# Crystals of 5 elements: volume per atom and maximum atomic spin moment

Calculated values (PBE, the unnamed code) of the volume per atom and maximum atomic spin moment for 9 crystals of 5 elements follow.

| crystal | volume per atom (Å³) | max. spin moment of an atom (μB) |
|---|---|---|
| MnCdCu4Sn2S8 (Amm2) | 21.25 | 4.0 |
| CaNbFePbO6 (F-43m) | 12.77 | 3.8 |
| Mn2Fe2CoNiPt2 (C2/m) | 13.22 | 3.3 |
| Mn2FeCo2Ni2Cu (P4mm) | 11.69 | 3.1 |
| AlGaCo2Ag2O6 (Pmm2) | 11.69 | 2.4 |
| Li4VMnCo2P4 (I-42m) | 13.95 | 1.7 |
| In4Co5NiAgPd (Pmm2) | 17.11 | 1.4 |
| HfTiTaNbO8 (P-1) | 12.01 | 0.5 |
| V2CoNiSiGe (I2_12_12_1) | 13.85 | 0.4 |

Of all entries, MnCdCu4Sn2S8 has the largest maximum atomic spin moment, at 4.0 μB, and V2CoNiSiGe the smallest, at 0.4 μB. In this table, maximum atomic spin moment and volume per atom show no clear relation.